For this exercise I calculated the density and lattice parameter a of 9 crystals of the CdI2 type with r2SCAN+D3(BJ), running the unnamed code, and collected the results in the table below. The mean atomic mass column is taken from the formula, not from the calculations.

```
crystal  mean atomic mass (u)  density (g/cm³)  a (Å)
TiS2                       37            3.254  3.403
VS2                        38            3.780  3.176
TiSe2                      69            5.231  3.533
HfO2                       70            8.385  3.228
HfS2                       81            6.008  3.629
TaS2                       82            7.015  3.362
HfSe2                     112            7.384  3.751
PdTe2                     121            8.223  4.047
HfTe2                     145            7.784  3.972
```

Of all entries, PdTe2 has the largest lattice parameter a, at 4.047 Å, and VS2 the smallest, at 3.176 Å. A larger lattice parameter a tends to come with a higher mean atomic mass here, although the pattern is not strict. There are exceptions, such as TiS2 and HfO2: TiS2 has the larger lattice parameter a (3.403 Å against 3.228 Å), yet its mean atomic mass is lower (37 u against 70 u). Another pair that breaks the pattern is TiSe2 and TaS2. Of the two, TiSe2 has the larger lattice parameter a (3.533 Å against 3.362 Å), but its mean atomic mass of 69 u is lower than the 82 u found for TaS2.